# Calculated distance to the site's neighbours and substitution energy of zinc-doped crystals

In the table that follows, each of 9 zinc-doped crystals is listed with its distance to the site's neighbours and substitution energy, as calculated in SevenNet 0.13.0 with SevenNet-0.

```
crystal   crystal structure                      defect  mean distance to neighbours (Å)  substitution energy (eV)
PdPb2                I4/mcm  Zn-doped, cell of 24 atoms                            3.024                      0.68
Al10WMo                P312  Zn-doped, cell of 36 atoms                            2.792                      0.50
WN                  WC type  Zn-doped, cell of 36 atoms                            2.252                      0.78
LuInCu2             Heusler  Zn-doped, cell of 32 atoms                            2.728                      0.30
Co2NiSi6              P-3m1  Zn-doped, cell of 36 atoms                            2.428                      0.41
Al2Au          antifluorite  Zn-doped, cell of 48 atoms                            2.616                      1.31
Sc6InCd               P-6m2  Zn-doped, cell of 48 atoms                            3.151                      0.78
Ag                      fcc  Zn-doped, cell of 27 atoms                            2.918                     -0.11
Al2Pt          antifluorite  Zn-doped, cell of 24 atoms                            2.656                      2.68
```

- The substitution energy ranges from -0.11 eV for Zn-doped Ag up to 2.68 eV for Zn-doped Al2Pt.
- Sorting the crystals by substitution energy leaves the distance to the site's neighbours scattered, so within this table the two are not clearly related.
- The 3 crystals that contain aluminium have a mean substitution energy of 1.50 eV, while the others average 0.47 eV.

We treat the defects as neutral and take their energies for atoms exchanged with the pure elements.